For 17 crystals of three elements, the formation energy, density and volume per atom were calculated with LDA using SIESTA 5.4.2, and the results are collected in the table below. Mean atomic masses are included for reference. They are fixed by the composition and do not come from the calculations. It is usual for LDA to underestimate volumes slightly, so the densities given here are likely to be a little high.

```json
[
  {"crystal": "Sn4Se3S5", "structure": "Cm", "mean atomic mass (u)": 72.67, "formation energy (eV/atom)": -0.46, "density (g/cm³)": 5.224, "volume per atom (Å³)": 23.1},
  {"crystal": "In3As2P", "structure": "C222_1", "mean atomic mass (u)": 87.55, "formation energy (eV/atom)": -0.22, "density (g/cm³)": 5.397, "volume per atom (Å³)": 26.9},
  {"crystal": "Ni3Ru2Si10", "structure": "Immm", "mean atomic mass (u)": 43.94, "formation energy (eV/atom)": -0.44, "density (g/cm³)": 5.397, "volume per atom (Å³)": 13.5},
  {"crystal": "Sn2SbCl", "structure": "P-6m2", "mean atomic mass (u)": 98.66, "formation energy (eV/atom)": -0.41, "density (g/cm³)": 5.670, "volume per atom (Å³)": 28.9},
  {"crystal": "YNbSe4", "structure": "P-6m2", "mean atomic mass (u)": 82.95, "formation energy (eV/atom)": -0.97, "density (g/cm³)": 5.872, "volume per atom (Å³)": 23.5},
  {"crystal": "Mo4Se5S3", "structure": "Pm", "mean atomic mass (u)": 72.90, "formation energy (eV/atom)": -0.86, "density (g/cm³)": 6.413, "volume per atom (Å³)": 18.9},
  {"crystal": "Ba2NbO4", "structure": "I4/mmm", "mean atomic mass (u)": 61.65, "formation energy (eV/atom)": -3.37, "density (g/cm³)": 6.647, "volume per atom (Å³)": 15.4},
  {"crystal": "Ga2CdO4", "structure": "spinel", "mean atomic mass (u)": 45.12, "formation energy (eV/atom)": -2.01, "density (g/cm³)": 6.669, "volume per atom (Å³)": 11.2},
  {"crystal": "MgHgTe10", "structure": "C2/m", "mean atomic mass (u)": 125.07, "formation energy (eV/atom)": -0.02, "density (g/cm³)": 6.677, "volume per atom (Å³)": 31.1},
  {"crystal": "HfTi2O6", "structure": "I4/mmm", "mean atomic mass (u)": 41.14, "formation energy (eV/atom)": -3.53, "density (g/cm³)": 7.256, "volume per atom (Å³)": 9.4},
  {"crystal": "TiNiSn", "structure": "half-Heusler", "mean atomic mass (u)": 75.09, "formation energy (eV/atom)": -0.57, "density (g/cm³)": 7.561, "volume per atom (Å³)": 16.5},
  {"crystal": "YIn3N4", "structure": "Cmmm", "mean atomic mass (u)": 61.17, "formation energy (eV/atom)": -0.73, "density (g/cm³)": 7.907, "volume per atom (Å³)": 12.8},
  {"crystal": "PbBi6Te10", "structure": "R-3m", "mean atomic mass (u)": 161.00, "formation energy (eV/atom)": -0.25, "density (g/cm³)": 8.025, "volume per atom (Å³)": 33.3},
  {"crystal": "WMoTe4", "structure": "Pmma", "mean atomic mass (u)": 131.70, "formation energy (eV/atom)": -0.11, "density (g/cm³)": 8.980, "volume per atom (Å³)": 24.4},
  {"crystal": "Al2CuAu", "structure": "P2/m", "mean atomic mass (u)": 78.62, "formation energy (eV/atom)": -0.21, "density (g/cm³)": 8.983, "volume per atom (Å³)": 14.5},
  {"crystal": "AlNiRu2", "structure": "F-43m", "mean atomic mass (u)": 71.95, "formation energy (eV/atom)": -0.07, "density (g/cm³)": 9.457, "volume per atom (Å³)": 12.6},
  {"crystal": "NiRuGe", "structure": "P6_3/mmc", "mean atomic mass (u)": 77.46, "formation energy (eV/atom)": -0.07, "density (g/cm³)": 10.258, "volume per atom (Å³)": 12.5}
]
```

In terms of volume per atom, PbBi6Te10 (33.3 Å³) and HfTi2O6 (9.4 Å³) mark the two ends of the range. Taken as a whole, the table suggests that a higher mean atomic mass usually accompanies a larger volume per atom. Ba2NbO4 and NiRuGe illustrate an exception: the volume per atom of Ba2NbO4 (15.4 Å³) is larger than that of NiRuGe (12.5 Å³), but the mean atomic mass of Ba2NbO4 (61.65 u) is lower than that of NiRuGe (77.46 u). The 3 crystals that contain tellurium have a mean volume per atom of 29.6 Å³, against 17.1 Å³ for the rest.